### Calculated maximum zone-centre phonon frequency without LO shift, minimum optical phonon frequency and volume per atom of crystals that contain gallium

For 10 crystals that contain gallium, the table gives the maximum zone-centre phonon frequency without LO shift, minimum optical phonon frequency and volume per atom as calculated with SevenNet-0+D3(BJ) in SevenNet.

| crystal | max. phonon at Γ, no LO shift (cm⁻¹) | min. optical phonon at Γ (cm⁻¹) | volume per atom (Å³) |
|---|---|---|---|
| Sc2GaInO6 (Cm) | 675.54 | 23.36 | 11.99 |
| Ga3InN4 (P3m1) | 668.91 | 76.27 | 12.52 |
| Ga5In2N7 (I-4m2) | 633.53 | 71.15 | 12.62 |
| GaTlBi2O6 (P-6m2) | 607.89 | 25.19 | 15.03 |
| Al2GaP3 (P3m1) | 414.47 | 73.18 | 20.21 |
| GaIn4P5 (R3m) | 352.20 | 39.22 | 24.41 |
| Ga3As2P (I-4m2) | 335.32 | 76.31 | 21.86 |
| GaAlSb2 (P-4m2) | 309.59 | 68.46 | 29.04 |
| Ga4TeSe2S (P3m1) | 287.80 | 17.97 | 25.03 |
| GaSe (P-6m2) | 285.10 | 18.48 | 24.80 |

- Highest value of volume per atom: GaAlSb2, 29.04 Å³. Lowest value: Sc2GaInO6, 11.99 Å³.
- A higher maximum zone-centre phonon frequency without LO shift generally goes with a smaller volume per atom.
- GaAlSb2 and GaSe run against this tendency. GaAlSb2 has the higher maximum zone-centre phonon frequency without LO shift, 309.59 cm⁻¹ against 285.10 cm⁻¹, but its volume per atom, 29.04 Å³, is larger than the 24.80 Å³ of GaSe.
- Of the crystals in the table, 4 contain indium. Their mean volume per atom is 15.38 Å³, against 22.66 Å³ for the remaining ones.